### Calculated formation energy, density and volume per atom of crystals of space group P-6m2 that contain silver

For 17 crystals of space group P-6m2 that contain silver, the formation energy, density and volume per atom were calculated with MACE-MPA-0 using MACE. The results are given below. The mean atomic mass in the table is taken from the chemical formula, not from the calculations.

| crystal | formation energy (eV/atom) | density (g/cm³) | volume per atom (Å³) | mean atomic mass (u) |
|---|---|---|---|---|
| Y2CuAgO4 | -2.4563 | 5.181 | 16.6 | 51.65 |
| Li2NbAgO4 | -1.6724 | 4.359 | 13.3 | 34.83 |
| Na2NbAgO4 | -1.6306 | 4.435 | 14.5 | 38.84 |
| In2AgAuO4 | -1.1527 | 7.979 | 15.6 | 74.81 |
| NbCuAg2O4 | -1.0492 | 6.524 | 13.9 | 54.52 |
| Sr2Ag2PbAs | -0.5329 | 6.541 | 28.5 | 112.18 |
| LaCuAg | -0.2366 | 7.400 | 23.2 | 103.44 |
| TlAgTe | -0.2262 | 7.635 | 31.9 | 146.62 |
| Mg2Cd2AgAu | -0.2138 | 7.989 | 20.0 | 96.38 |
| Al5CuAg4 | -0.0616 | 6.460 | 16.2 | 62.99 |
| AgAu2Sn | -0.0300 | 11.367 | 22.7 | 155.13 |
| Al3Ag | -0.0171 | 4.693 | 16.7 | 47.20 |
| K3Ag3Bi2 | 0.0035 | 5.453 | 32.7 | 107.36 |
| InAgSb2 | 0.0649 | 7.104 | 27.2 | 116.55 |
| AlCo2Ag | 0.0751 | 7.844 | 13.4 | 63.18 |
| InCu4Ag | 0.1213 | 8.871 | 14.9 | 79.48 |
| NiAgRh6 | 0.1919 | 11.493 | 14.2 | 98.00 |

As a rule, though with exceptions, the crystals with a larger volume per atom also have a higher mean atomic mass. The tendency does not hold for Al3Ag and NiAgRh6. The volume per atom of Al3Ag is larger, 16.7 Å³ against 14.2 Å³, but its mean atomic mass, 47.20 u, is lower than that of NiAgRh6, 98.00 u. The 3 crystals that contain niobium have a mean volume per atom of 13.9 Å³, the others one of 21.0 Å³. At 32.7 Å³, the volume per atom of K3Ag3Bi2 is the largest in the set. That of Li2NbAgO4, 13.3 Å³, is the smallest.